Calculated density and effective hole mass of crystals that contain silicon

Below are density and effective hole mass of 11 crystals that contain silicon, all computed with optB88-vdW in SIESTA.

| crystal | density (g/cm³) | hole mass (mₑ) |
|---|---|---|
| LuSiO (R-3m) | 7.34 | 0.60 |
| Cd2SiGeN4 (I-4) | 6.14 | 1.10 |
| Ba2SiGeN4 (I-4) | 5.75 | 1.17 |
| Sr2SiGeN4 (I-4) | 4.89 | 1.38 |
| Zr2TiSiO8 (C2/m) | 4.78 | 2.00 |
| ZnSiN2 (Pna2_1) | 4.78 | 1.21 |
| Si3Ge3N8 (Pm) | 4.16 | 1.30 |
| TiSi3O8 (P2/m) | 4.14 | 1.63 |
| Mg3SiGe2P3N3 (P31m) | 3.09 | 0.36 |
| MgSiO3 (C2/c) | 3.03 | 3.28 |
| Mg3Si2GeP3N3 (P31m) | 2.80 | 0.40 |

Sorting by density leaves the effective hole mass without a clear pattern. With almost equal densities, 3.09 g/cm³ and 3.03 g/cm³, Mg3SiGe2P3N3 and MgSiO3 still differ clearly in effective hole mass: 0.36 mₑ against 3.28 mₑ. The 3 crystals that contain magnesium have a mean density of 2.97 g/cm³. The others average 5.25 g/cm³. The density is highest for LuSiO, at 7.34 g/cm³, and lowest for Mg3Si2GeP3N3, at 2.80 g/cm³.